Computed Fermi velocity, mean nearest-neighbour distance, density and density of states near the Fermi level for crystals that contain silicon

Here are 7 crystals that contain silicon, each with its Fermi velocity, mean nearest-neighbour distance, density and density of states near the Fermi level as calculated with LDA in VASP. Measured volumes are usually a bit larger than those from LDA, so its densities run slightly high.

```
crystal,mean Fermi velocity (×10⁵ m/s),mean nearest-neighbour distance (Å),density (g/cm³),DOS within 0.2 eV of the Fermi level (states/eV per atom)
Ti2SiC (P-6m2),4.10,2.264,4.5,0.37
NiSi2 (fluorite),6.70,2.321,5.0,0.29
SiSn (rock salt),12.92,2.783,5.7,0.52
ZrSi (Cmmm),4.92,2.725,5.8,0.46
TiTaSi2 (Pmm2),6.19,2.634,8.0,0.40
ThSi2 (P6/mmm),5.97,2.611,8.1,0.52
TaNiSi (half-Heusler),3.89,2.415,10.2,0.71
```

The density is highest for TaNiSi (10.2 g/cm³) and lowest for Ti2SiC (4.5 g/cm³). There is a clear tendency here. Where the density is higher, the density of states near the Fermi level is usually higher too. The tendency does not hold for TiTaSi2 and SiSn. With 8.0 g/cm³, TiTaSi2 has a higher density than SiSn (5.7 g/cm³), while its density of states near the Fermi level, 0.40 states/eV per atom, is lower than that of SiSn (0.52 states/eV per atom).